# Comparing point defects in crystals that contain titanium by maximum gap near the Fermi level and distance to the site's neighbours

Below you will find 11 point defects in crystals that contain titanium. Their maximum gap near the Fermi level and distance to the site's neighbours were calculated with HSE06, and the unnamed code was the program used.

| crystal | crystal structure | defect | max. gap near the Fermi level (eV) | mean distance to neighbours (Å) |
|---|---|---|---|---|
| MgTiNi2Sb2 | I-42d | 25% Te | 0.383 | 2.817 |
| Sr2TiO4 | I4/mmm | 5% Se | 2.881 | 2.582 |
| Sr3Ti2O7 | I4/mmm | Se-doped, cell of 48 atoms | 2.676 | 2.410 |
| TiAl2O5 | Cmcm | Se-doped, cell of 48 atoms | 3.418 | 2.353 |
| Ti4Bi2O11 | C2/m | S-doped, cell of 34 atoms | 3.506 | 2.352 |
| TiZnO3 | R-3 | 12.5% Cd | 4.834 | 2.258 |
| Zr3TiO8 | P-43m | Bi-doped, cell of 48 atoms | 2.022 | 2.086 |
| MgTi2O5 | Cmcm | Zr-doped, cell of 48 atoms | 4.609 | 2.075 |
| SrTiO3 | I4/mcm | C-doped, cell of 40 atoms | 2.288 | 2.072 |
| PbTiO3 | P4mm | 12.5% V | 3.246 | 1.902 |
| Ti3Pb2O8 | C2/m | Ga-doped, cell of 26 atoms | 1.934 | 1.843 |

It is worth checking whether maximum gap near the Fermi level and distance to the site's neighbours are related. For these crystals, no clear link can be seen. Among these crystals, TiZnO3 with 12.5% Cd has the largest maximum gap near the Fermi level (4.834 eV). The smallest value, 0.383 eV, is found for MgTiNi2Sb2 with 25% Te.